# Computed band gap, maximum zone-centre phonon frequency without LO shift and birefringence for crystals of three elements

We report here the band gap, maximum zone-centre phonon frequency without LO shift and birefringence of 10 crystals of three elements, each calculated with PBEsol in Quantum ESPRESSO 7.5.

| crystal | structure | band gap (eV) | max. phonon at Γ, no LO shift (cm⁻¹) | birefringence, extraordinary less ordinary index |
|---|---|---|---|---|
| Ba2AuP | Heusler | 0.5 | 145 | 0.0000 |
| CsTlF2 | P4/mmm | 2.9 | 187 | -0.0055 |
| TaRuAs | half-Heusler | 0.5 | 247 | 0.0000 |
| VCu3Te4 | P-43m | 0.5 | 288 | 0.0000 |
| MgIn2S4 | spinel | 1.7 | 346 | 0.0000 |
| RbCdF3 | cubic perovskite | 3.0 | 411 | 0.0000 |
| VCu3S4 | P-43m | 1.0 | 450 | 0.0000 |
| SrTiO3 | I4/mcm | 2.0 | 820 | 0.0066 |
| AlB5N6 | P3m1 | 3.0 | 1246 | 0.0493 |
| YH3O3 | P6_3 | 4.0 | 3678 | 0.0640 |

Among the crystals listed, the highest maximum zone-centre phonon frequency without LO shift is found for YH3O3, at 3678 cm⁻¹, while Ba2AuP has the lowest, at 145 cm⁻¹. A higher maximum zone-centre phonon frequency without LO shift is, for most entries, accompanied by a higher birefringence. Exceptions do occur. CsTlF2 has a higher maximum zone-centre phonon frequency without LO shift than Ba2AuP (187 cm⁻¹ against 145 cm⁻¹), yet its birefringence is lower (-0.0055 against 0.0000). As is usual for PBEsol, the calculated band gaps tend to be smaller than those measured.